In this example, 7 crystals that contain selenium are compared. Their bulk modulus, Young's modulus and band gap were calculated with PBE, using VASP.

| crystal | structure | bulk modulus (GPa) | Young's modulus (GPa) | band gap (eV) |
|---|---|---|---|---|
| HfSe2 | I-42d | 7 | 13.0 | 2.009 |
| NaLiLa2Se4 | P4/mmm | 50 | 67.9 | 0.559 |
| MgHgSe2 | P-4m2 | 44 | 39.9 | 0.555 |
| Cd5Se4S | R3m | 47 | 41.2 | 0.516 |
| Pb4TeSeS2 | P2/m | 47 | 68.0 | 0.320 |
| CdPb3Se4 | Pm-3m | 48 | 65.0 | 0.000 |
| EuSe | rock salt | 45 | 78.1 | 0.000 |

A higher Young's modulus mostly goes with a smaller band gap in this table, but not in every case. An exception to this tendency is formed by NaLiLa2Se4 and Cd5Se4S. The Young's modulus of NaLiLa2Se4 is higher (67.9 GPa against 41.2 GPa), yet its band gap (0.559 eV) is larger than that of Cd5Se4S (0.516 eV).